Here are 15 crystals of space group I-4m2 that contain phosphorus, each with its lattice parameter a, elastic constant C33 and maximum zone-centre phonon frequency without LO shift. The numbers come from calculations with MACE-MPA-0, run in MACE.

| crystal | a (Å) | C33 (GPa) | max. phonon at Γ, no LO shift (cm⁻¹) |
|---|---|---|---|
| AlB2PN2 | 2.92 | 237 | 648.7 |
| CaNiAuP2 | 4.09 | 179 | 350.5 |
| Ga2InB2P5 | 3.58 | 161 | 492.5 |
| CaNiCuP2 | 3.91 | 131 | 313.5 |
| Al4GaP5 | 3.89 | 129 | 455.6 |
| Al3As2P | 3.99 | 115 | 399.5 |
| Al5As4P | 4.01 | 114 | 403.7 |
| Ga5As4P | 4.02 | 95 | 335.4 |
| BaNiCuP2 | 3.93 | 94 | 273.8 |
| Ga2CuPS2 | 3.86 | 88 | 334.6 |
| GaIn2As2P | 4.23 | 79 | 305.1 |
| In3As2P | 4.32 | 76 | 293.3 |
| In5As4P | 4.35 | 73 | 296.4 |
| AlIn2Sb2P | 4.40 | 72 | 301.9 |
| In3Sb2P | 4.52 | 60 | 273.6 |

Look down the table, and a pattern appears. A higher elastic constant C33 generally goes with a higher maximum zone-centre phonon frequency without LO shift. CaNiAuP2 and Al4GaP5 go against this tendency. CaNiAuP2 has the higher elastic constant C33, 179 GPa against 129 GPa. Yet its maximum zone-centre phonon frequency without LO shift is lower, 350.5 cm⁻¹ against 455.6 cm⁻¹. The elastic constant C33 spans a range from 60 GPa for In3Sb2P to 237 GPa for AlB2PN2.